### Calculated substitution energy, change in volume per atom and distance to the site's neighbours of gallium-doped crystals that contain boron

The table lists the substitution energy, change in volume per atom and distance to the site's neighbours of 10 gallium-doped crystals that contain boron, as calculated with PBEsol in the unnamed code.

| crystal | crystal structure | defect | substitution energy (eV) | change in volume (%) | mean distance to neighbours (Å) |
|---|---|---|---|---|---|
| Co3NiB2 | Cmmm | Ga-doped, cell of 36 atoms | 0.1 | 0.9 | 2.47 |
| NaPt3B | P6/mmm | Ga-doped, cell of 30 atoms | 0.2 | 0.2 | 2.39 |
| Th3B2C3 | P2/m | Ga-doped, cell of 32 atoms | 0.9 | 1.7 | 1.92 |
| AgBC4N4 | P-43m | Ga-doped, cell of 40 atoms | 1.3 | 5.3 | 1.94 |
| MgB2 | P6/mmm | Ga-doped, cell of 72 atoms | 2.0 | 2.1 | 2.01 |
| B13C2 | R-3m | Ga-doped, cell of 60 atoms | 2.4 | 2.2 | 2.07 |
| YB6 | Pm-3m | Ga-doped, cell of 28 atoms | 3.3 | 6.5 | 2.00 |
| MnB2 | P6/mmm | Ga-doped, cell of 24 atoms | 3.4 | 6.0 | 1.96 |
| BN | wurtzite | Ga-doped, cell of 72 atoms | 4.6 | 2.3 | 1.79 |
| YB4 | P4/mbm | Ga-doped, cell of 40 atoms | 4.8 | 4.1 | 1.96 |

Where the substitution energy is higher, the change in volume per atom is mostly larger too. An exception is found in Ga-doped YB4 and Ga-doped YB6: the substitution energy of Ga-doped YB4 is higher (4.8 eV against 3.3 eV), yet its change in volume per atom is smaller (4.1 % against 6.5 %). The largest change in volume per atom in the table is found for Ga-doped YB6 (6.5 %), the smallest for Ga-doped NaPt3B (0.2 %).